What follows is a table of longitudinal speed of sound and estimated Vickers hardness for 18 crystals that contain aluminium, computed with UPET at the PET-OMat-S level.

| crystal | structure | longitudinal speed of sound (km/s) | estimated Vickers hardness (GPa) |
|---|---|---|---|
| Al2Ga3In4BSb10 | C2 | 3.8 | 3.6 |
| Al2GaInSb3As | Pm | 4.2 | 4.0 |
| AlGa5Sb6 | Cm | 4.0 | 4.2 |
| AlGa3Sb4 | P-43m | 4.2 | 4.5 |
| AlIn4As2P3 | R3m | 4.6 | 4.6 |
| Al4Ga2Sb3AsP2 | Pm | 5.0 | 5.0 |
| Al5Sb2As2P | Cm | 5.5 | 5.4 |
| AlGa5SbAs5 | Pm | 4.6 | 5.4 |
| AlGa2InAsP3 | Pm | 5.4 | 5.9 |
| AlGa2In2P5 | Cm | 5.5 | 6.0 |
| AlAs | wurtzite | 5.8 | 6.1 |
| Al7As5P2 | R3m | 6.2 | 6.2 |
| Al3As2P | Cm | 6.3 | 6.3 |
| Al3AsP2 | Imm2 | 7.0 | 6.6 |
| Al6P5N | P31m | 8.1 | 7.6 |
| AlGa3P2N2 | P3m1 | 6.5 | 8.9 |
| AlGa2P2N | Imm2 | 6.7 | 9.1 |
| AlGa2B3N6 | P31m | 9.4 | 18.8 |

- Looking at the estimated Vickers hardness and the longitudinal speed of sound side by side, the two tend to increase together: a higher estimated Vickers hardness mostly comes with a higher longitudinal speed of sound.
- One departure from this trend is AlGa3P2N2: its estimated Vickers hardness of 8.9 GPa is higher than that of Al3AsP2 (6.6 GPa), yet its longitudinal speed of sound, 6.5 km/s, is lower than the 7.0 km/s of Al3AsP2.
- A further exception is AlGa2P2N, which has a higher estimated Vickers hardness than Al6P5N (9.1 GPa against 7.6 GPa), yet its longitudinal speed of sound, at 6.7 km/s, is lower than that of Al6P5N, which is 8.1 km/s.
- Among the crystals listed, the highest longitudinal speed of sound belongs to AlGa2B3N6 (9.4 km/s) and the lowest longitudinal speed of sound to Al2Ga3In4BSb10 (3.8 km/s).
- Taken together, the 4 crystals in the table that contain nitrogen reach a mean longitudinal speed of sound of 7.7 km/s, while the others average 5.2 km/s.